Calculated volume per atom, formation energy and maximum atomic spin moment of crystals of space group Fddd

We calculated volume per atom, formation energy and maximum atomic spin moment for 16 crystals of space group Fddd with PBE+U. VASP was used for all runs. The results are listed below.

```json
[
  {"crystal": "Cs3Mn2O4", "volume per atom (Å³)": 20.7, "formation energy (eV/atom)": -1.62, "max. spin moment of an atom (μB)": 4.37},
  {"crystal": "EuIr2B2", "volume per atom (Å³)": 15.4, "formation energy (eV/atom)": -0.64, "max. spin moment of an atom (μB)": 6.70},
  {"crystal": "EuPt2C2", "volume per atom (Å³)": 15.1, "formation energy (eV/atom)": 0.33, "max. spin moment of an atom (μB)": 6.69},
  {"crystal": "K3Ca2VO6", "volume per atom (Å³)": 14.5, "formation energy (eV/atom)": -2.44, "max. spin moment of an atom (μB)": 0.00},
  {"crystal": "EuOs2C2", "volume per atom (Å³)": 14.5, "formation energy (eV/atom)": 0.15, "max. spin moment of an atom (μB)": 6.71},
  {"crystal": "GdOs2C2", "volume per atom (Å³)": 14.1, "formation energy (eV/atom)": 0.08, "max. spin moment of an atom (μB)": 6.93},
  {"crystal": "Fe2HgP2O8", "volume per atom (Å³)": 12.9, "formation energy (eV/atom)": -2.07, "max. spin moment of an atom (μB)": 3.76},
  {"crystal": "Mn2HgO4", "volume per atom (Å³)": 12.9, "formation energy (eV/atom)": -1.61, "max. spin moment of an atom (μB)": 3.88},
  {"crystal": "Ni2Cu2O3", "volume per atom (Å³)": 12.7, "formation energy (eV/atom)": -0.82, "max. spin moment of an atom (μB)": 1.74},
  {"crystal": "Na4Cr2O5", "volume per atom (Å³)": 12.7, "formation energy (eV/atom)": -1.93, "max. spin moment of an atom (μB)": 2.88},
  {"crystal": "Mn2CdO4", "volume per atom (Å³)": 12.5, "formation energy (eV/atom)": -1.87, "max. spin moment of an atom (μB)": 3.87},
  {"crystal": "CaCr2As2O10", "volume per atom (Å³)": 12.2, "formation energy (eV/atom)": -2.07, "max. spin moment of an atom (μB)": 2.55},
  {"crystal": "CdNi2P2O8", "volume per atom (Å³)": 12.1, "formation energy (eV/atom)": -2.07, "max. spin moment of an atom (μB)": 1.80},
  {"crystal": "SrMn2P2O10", "volume per atom (Å³)": 11.9, "formation energy (eV/atom)": -2.46, "max. spin moment of an atom (μB)": 3.72},
  {"crystal": "Fe2HgN2O8", "volume per atom (Å³)": 11.5, "formation energy (eV/atom)": -0.63, "max. spin moment of an atom (μB)": 3.74},
  {"crystal": "Mn2ZnO4", "volume per atom (Å³)": 11.3, "formation energy (eV/atom)": -1.98, "max. spin moment of an atom (μB)": 3.85}
]
```

Crystals with a higher formation energy mostly have a larger maximum atomic spin moment as well. The tendency does not hold for Ni2Cu2O3 and Fe2HgP2O8. Here Ni2Cu2O3 has the higher formation energy, -0.82 eV/atom against -2.07 eV/atom, but a smaller maximum atomic spin moment, 1.74 μB against 3.76 μB.

Fe2HgN2O8 is another exception. It has the higher formation energy (-0.63 eV/atom against -1.62 eV/atom for Cs3Mn2O4), but its maximum atomic spin moment is smaller: 3.74 μB against 4.37 μB. Consider Mn2ZnO4 3.85 μB, Mn2CdO4 3.87 μB, Mn2HgO4 3.88 μB. Only one element differs, moving down a group, and the maximum atomic spin moment rises throughout. For GdOs2C2 the maximum atomic spin moment is 6.93 μB, the largest value here. For K3Ca2VO6 it is 0.00 μB, the smallest value.

Some of these crystals exist only on paper. Calculations like these cannot show whether all of them can be made.